# The mean nearest-neighbour distance and formation energy of crystals that contain arsenic

For each of 9 crystals that contain arsenic, the table gives the mean nearest-neighbour distance and formation energy, computed with PBE using the VASP 6.6.1 code.

| crystal | structure | mean nearest-neighbour distance (Å) | formation energy (eV/atom) |
|---|---|---|---|
| Al2In3Sb2As3 | R3m | 2.64 | −0.208 |
| TlPt5As | P4/mmm | 2.64 | −0.126 |
| Ga2In2SbAs3 | Pm | 2.58 | −0.197 |
| Ta2Nb4AsP5 | Cm | 2.55 | −0.943 |
| Al2Ga3As4P | R3m | 2.45 | −0.414 |
| La2Be3As3P | Amm2 | 2.36 | −0.611 |
| KMgZn3AsO3 | Amm2 | 2.11 | −1.120 |
| ScPb2AsO6 | Fm-3m | 2.08 | −1.768 |
| Si2SbAs3O14 | P3 | 1.74 | −1.510 |

As a loose trend, the formation energy is higher in those crystals whose mean nearest-neighbour distance is larger. The comparison of Al2In3Sb2As3 with Ga2In2SbAs3 goes against the trend. With 2.64 Å to 2.58 Å, Al2In3Sb2As3 has the larger mean nearest-neighbour distance, but with −0.208 eV/atom to −0.197 eV/atom, its formation energy is the lower of the two. Ga2In2SbAs3 (2.58 Å) and Ta2Nb4AsP5 (2.55 Å) are a near match in mean nearest-neighbour distance. In formation energy, however, they stand well apart, at −0.197 eV/atom and −0.943 eV/atom.